### Volume per atom and lattice parameter c of crystals of space group P6_222 that contain oxygen

For 6 crystals of space group P6_222 that contain oxygen, the table gives volume per atom and lattice parameter c as calculated with PBE in CP2K. The mean atomic mass is not a result of the calculations but follows directly from the formula.

```
crystal  mean atomic mass (u)  volume per atom (Å³)  c (Å)
HfO2                     70.2                24.471  6.748
SnO2                     50.2                23.256  6.638
GeO2                     34.9                16.818  5.941
TiO2                     26.6                20.203  6.329
SiO2                     20.0                13.978  5.591
CO2                      14.7                 8.304  4.669
```

At the top of the range, HfO2 reaches a lattice parameter c of 6.748 Å. At the bottom stands CO2 with 4.669 Å. Ranking the crystals by lattice parameter c gives the same sequence as ranking them by volume per atom, with no exception.